## Defect formation energy and maximum shift of a host atom of point defects in crystals that contain antimony from calculation

In what follows, 9 point defects in crystals that contain antimony are compared by their defect formation energy and maximum shift of a host atom, all calculated with PBE in VASP 6.6.1.

```
crystal	crystal structure	defect	defect formation energy (eV)	max. shift of a host atom (Å)
HfZnSb2	R3m	Cu interstitial, cell of 29 atoms	-1.117	2.494
Sb3As	R-3m	As vacancy, +1.5% biaxial strain in the (0001) plane, cell of 31 atoms	1.347	0.487
Al3InSb2AsP	Pmm2	In-on-P antisite, cell of 32 atoms	2.303	0.351
Fe2BiSbO6	R3	Sb-on-Fe antisite (6-fold site), cell of 30 atoms	1.189	0.320
RuSb2	Pnnm	N interstitial, cell of 25 atoms	2.839	0.276
Ta3Sb	Pm-3n	O interstitial, cell of 33 atoms	-1.909	0.211
AlInSbAs	R3m	Al-on-Sb antisite, cell of 28 atoms	2.335	0.180
BiSbTe3	–	Te-on-Bi antisite, sheet, cell of 35 atoms	1.326	0.129
Ga2SbP	P-4m2	Li interstitial, cell of 33 atoms	-0.119	0.101
```

Of the crystals listed, the N interstitial in RuSb2 has the highest defect formation energy, 2.839 eV, and the O interstitial in Ta3Sb the lowest, -1.909 eV. Judging from this table, the defect formation energy says little about the maximum shift of a host atom. On average, the defect formation energy is 1.995 eV for the 3 crystals that contain arsenic, against 0.368 eV for the rest.

Defect energies refer to neutral defects, with atoms exchanged with the pure elements.